The table below lists the longitudinal speed of sound and maximum zone-centre phonon frequency without LO shift of 10 crystals of space group R3, all calculated with PET-OMAD-S in UPET.

| crystal | longitudinal speed of sound (km/s) | max. phonon at Γ, no LO shift (cm⁻¹) |
|---|---|---|
| Cd6TeSe5 | 3.4 | 188 |
| CuAuSn2 | 3.4 | 213 |
| Mg2HfGeSe6 | 4.0 | 241 |
| Ru4Si3Pb | 5.3 | 402 |
| Ru4Si3Sn | 5.8 | 406 |
| Ru4Si3Ge | 5.9 | 426 |
| Li2NbVO6 | 6.4 | 876 |
| Li2MoSnO6 | 6.7 | 823 |
| Co4Si3Ge | 6.9 | 421 |
| Y2Sc3GaN6 | 7.0 | 643 |

The maximum zone-centre phonon frequency without LO shift is highest for Li2NbVO6 (876 cm⁻¹) and lowest for Cd6TeSe5 (188 cm⁻¹). As a rule, though not in every case, the crystals with a higher longitudinal speed of sound are also those with a higher maximum zone-centre phonon frequency without LO shift. Co4Si3Ge and Li2NbVO6 go against this tendency: with a longitudinal speed of sound of 6.9 km/s, Co4Si3Ge exceeds Li2NbVO6 (6.4 km/s) in this respect, yet its maximum zone-centre phonon frequency without LO shift, 421 cm⁻¹, is lower than that of Li2NbVO6, 876 cm⁻¹. Each step down the group decreases the maximum zone-centre phonon frequency without LO shift, as the series Ru4Si3Ge 426 cm⁻¹, Ru4Si3Sn 406 cm⁻¹, Ru4Si3Pb 402 cm⁻¹ shows.